Calculated density of states near the Fermi level and maximum atomic spin moment for point defects in crystals that contain vanadium

I calculated the density of states near the Fermi level and maximum atomic spin moment of 8 point defects in crystals that contain vanadium with LDA, using GPAW, and collected the results in the following table. All crystals had first been relaxed with PBE+D3(BJ), and these structures were then used for the calculations.

\begin{tabular}{lrrrr}
\hline
crystal & crystal structure & defect & DOS within 0.4 eV of the Fermi level (states/eV per atom) & max. spin moment of an atom (μB) \\
\hline
TaVSe4 & P-6m2 & 25\% Sb, −0.8\% biaxial strain in the (0001) plane & 0.83 & 0.43 \\
VWSe4 & P-6m2 & Sc-doped, cell of 24 atoms & 0.59 & 0.71 \\
VWSe2S2 & P3m1 & 25\% As & 0.58 & 0.36 \\
VMoSe2S2 & P-6m2 & 25\% Cl & 0.34 & 0.00 \\
VW2MoS8 & P3m1 & 12.5\% Sb & 0.33 & 0.05 \\
VWS4 & P-6m2 & 6.25\% Br & 0.32 & 0.00 \\
VW3S8 & P-6m2 & 16.7\% Bi & 0.30 & 0.01 \\
VMoS4 & P-6m2 & Fe-doped, cell of 24 atoms & 0.16 & 0.00 \\
\hline
\end{tabular}

When the crystals were compared, those with a larger maximum atomic spin moment mostly also had a higher density of states near the Fermi level. This did not hold for VW3S8 with 16.7% Bi and VMoSe2S2 with 25% Cl. The maximum atomic spin moment of VW3S8 with 16.7% Bi was larger, 0.01 μB against 0.00 μB, yet its density of states near the Fermi level was lower, 0.30 states/eV per atom against 0.34 states/eV per atom. The 4 crystals that contain selenium had a mean maximum atomic spin moment of 0.38 μB, while the mean for the remaining crystals was 0.02 μB.